Ionisation energy, band gap and electron affinity in films with (11-20) faces

Here we look at 7 films with (11-20) faces. The table shows their ionisation energy, band gap and electron affinity. We calculated these values with PBE+D4, using VASP 6.6.1. All structures had been relaxed in advance. That relaxation used PBEsol, a different method.

```
crystal          crystal structure    film  ionisation energy (eV)  band gap (eV)  electron affinity (eV)
GaAs(11-20)               wurtzite   8.0 Å                     5.2          1.396                     3.8
GaAlAs2(11-20)                P3m1  10.0 Å                     5.3          1.304                     4.0
CaAl2Si2(11-20)              P-3m1   4.1 Å                     4.4          0.721                     3.7
Al2GaP2N(11-20)               P3m1   7.3 Å                     5.6          1.430                     4.2
Ca2BrN(11-20)                 R-3m   3.7 Å                     2.9          1.066                     1.8
BaSrNF(11-20)                  R3m   5.8 Å                     2.2          0.338                     1.9
InN(11-20)                wurtzite   7.1 Å                     5.3          0.553                     4.8
```

Which crystal has the largest electron affinity? The answer is InN(11-20), with 4.8 eV. The smallest electron affinity is found for Ca2BrN(11-20), with 1.8 eV. There is a tendency in the table. Crystals with a higher ionisation energy generally show a larger electron affinity. It holds for most crystals, but not necessarily for all. Not every crystal follows this trend. Compare Al2GaP2N(11-20) with InN(11-20). Al2GaP2N(11-20) has the higher ionisation energy of the two, 5.6 eV against 5.3 eV. Yet its electron affinity is smaller, 4.2 eV against 4.8 eV.